The effective electron mass, effective hole mass and minimum direct gap shown for these 9 crystals that contain nitrogen are calculated values, obtained with GLLB-SC in GPAW. The atomic positions and cell shapes were taken from r2SCAN relaxations done beforehand.

| crystal | structure | electron mass (mₑ) | hole mass (mₑ) | minimum direct gap (eV) |
|---|---|---|---|---|
| Hf3Si3N8 | P-6 | 0.4 | 4.1 | 4.4 |
| Ba2SrSi6N2O12 | P3 | 0.5 | 2.2 | 8.4 |
| SrCa2N2 | P-3m1 | 0.3 | 1.9 | 4.0 |
| BN | zinc blende | 0.4 | 0.9 | 11.3 |
| AlN | wurtzite | 0.3 | 0.8 | 6.5 |
| Ga5InN6 | Cm | 0.2 | 0.5 | 2.3 |
| HfGe5N8 | R-3m | 0.2 | 0.5 | 2.0 |
| Sc2GaN3 | I4/mmm | 0.4 | 0.4 | 2.0 |
| B2PN | P-4m2 | 0.3 | 0.3 | 0.8 |

- Across the table, minimum direct gaps run from 0.8 eV for B2PN to 11.3 eV for BN.
- As a rule, though not without exceptions, the effective hole mass is larger where the minimum direct gap is larger.
- One pair that goes against it is BN and Hf3Si3N8. Although BN has the larger minimum direct gap, 11.3 eV compared with 4.4 eV, its effective hole mass of 0.9 mₑ is smaller than the 4.1 mₑ of Hf3Si3N8.